The following table contains the density and volume per atom of 17 crystals of space group P-3m1. These values were obtained by calculation with r2SCAN, run in the unnamed plane-wave code. The mean atomic mass given in the table was not a result of the calculations but followed from the chemical formula.

| crystal | density (g/cm³) | mean atomic mass (u) | volume per atom (Å³) |
|---|---|---|---|
| Na | 1.01 | 23 | 37.81 |
| Mg3H4O5 | 2.61 | 13 | 8.32 |
| K2TiF6 | 3.08 | 27 | 14.40 |
| Zn2S3 | 4.33 | 45 | 17.39 |
| Te2S3 | 4.47 | 70 | 26.09 |
| Ti | 4.57 | 48 | 17.38 |
| Sn2S3 | 4.62 | 67 | 24.00 |
| Al3Ni2 | 4.87 | 40 | 13.52 |
| SiSn2 | 4.92 | 89 | 29.88 |
| Ge2Sn | 5.41 | 88 | 27.00 |
| La2H3 | 5.69 | 56 | 16.40 |
| EuCd2Sb2 | 6.86 | 124 | 30.03 |
| Nb2H3 | 7.17 | 38 | 8.75 |
| Al3Pt2 | 9.81 | 94 | 15.94 |
| Tl3O2 | 10.39 | 129 | 20.62 |
| Ta3N2 | 13.73 | 114 | 13.81 |
| Ta3N | 15.70 | 139 | 14.72 |

Of the crystals in the table, Ta3N had the highest density, at 15.70 g/cm³, and Na the lowest, at 1.01 g/cm³. On the whole, where the mean atomic mass was higher, the density was higher too.

Compared with Nb2H3, Te2S3 had a higher mean atomic mass, 70 u against 38 u, and yet a lower density, 4.47 g/cm³ against 7.17 g/cm³, contrary to the tendency. The heavier atoms of Te2S3 did not make it denser than Nb2H3, because its volume per atom of 26.09 Å³ exceeded the 8.75 Å³ of Nb2H3 by enough to outweigh the extra mass.